For 9 crystals with the cubic perovskite structure the table gives bulk modulus and lattice parameter a, each value calculated at the MACE-MPA-0 level with MACE.

| crystal | bulk modulus (GPa) | a (Å) |
|---|---|---|
| CdPbO3 | 96.84 | 4.195 |
| BaSnO3 | 132.89 | 4.184 |
| ZrGeO3 | 155.90 | 4.155 |
| PbZrO3 | 160.39 | 4.207 |
| MgTiO3 | 171.81 | 3.847 |
| AlRuO3 | 184.67 | 3.659 |
| YAlO3 | 191.16 | 3.711 |
| YTiO3 | 214.27 | 3.898 |
| YBO3 | 235.31 | 3.501 |

Of all the crystals here, the bulk modulus is highest for YBO3 (235.31 GPa) and lowest for CdPbO3 (96.84 GPa). Looking across the table, a larger lattice parameter a tends to come with a lower bulk modulus.

Compare PbZrO3 with BaSnO3. The lattice parameter a is larger for PbZrO3 (4.207 Å against 4.184 Å), but the bulk modulus of PbZrO3 is higher (160.39 GPa against 132.89 GPa). Another exception shows up when you put YTiO3 next to AlRuO3. The lattice parameter a of YTiO3 is larger, 3.898 Å to 3.659 Å, while its bulk modulus is higher, 214.27 GPa to 184.67 GPa. The lattice parameter a of CdPbO3 is 4.195 Å and that of PbZrO3 is 4.207 Å, about the same. Their bulk moduli, though, come out quite different: 96.84 GPa and 160.39 GPa. The mean bulk modulus is 213.58 GPa for the 3 crystals that contain yttrium and 150.42 GPa for all the rest.